For 11 crystals of space group Cm, the minimum direct gaps come from calculations with PBE+D3 in Quantum ESPRESSO 7.5. The table collects them. All structures come from an earlier relaxation with PBEsol. The mean atomic mass column is not computed. It is fixed by the chemical formula.

\begin{tabular}{lrr}
\hline
crystal & mean atomic mass (u) & minimum direct gap (eV) \\
\hline
K3Na3Au6As4 & 104.2 & 0.370 \\
Cd6Te5Se & 116.0 & 0.624 \\
ZnCd3Se3S & 83.9 & 0.674 \\
K3Na3Cu6As4 & 54.2 & 0.727 \\
Al4BiSb3 & 85.3 & 0.772 \\
AlGaIn2N4 & 47.8 & 0.859 \\
InAlN2 & 42.5 & 1.136 \\
Zn6Te5Se & 92.4 & 1.153 \\
AlGaIn2O6 & 42.2 & 1.948 \\
Mg6Te5Se & 71.9 & 2.288 \\
In2SiGeO7 & 40.2 & 2.589 \\
\hline
\end{tabular}

Of all crystals in the table, In2SiGeO7 has the largest minimum direct gap and K3Na3Au6As4 the smallest. Crystals with a higher mean atomic mass mostly have a smaller minimum direct gap. An exception to the trend: Zn6Te5Se has a higher mean atomic mass than K3Na3Cu6As4 (92.4 u against 54.2 u), but a larger minimum direct gap (1.153 eV against 0.727 eV). Mg6Te5Se and InAlN2 form one more exception. The mean atomic mass is higher for Mg6Te5Se (71.9 u) than for InAlN2 (42.5 u). The minimum direct gap, however, is larger for Mg6Te5Se. It is 2.288 eV, compared with 1.136 eV for InAlN2. Of the crystals in the table, 4 contain indium. They average 1.633 eV in minimum direct gap. The remaining crystals average 0.944 eV.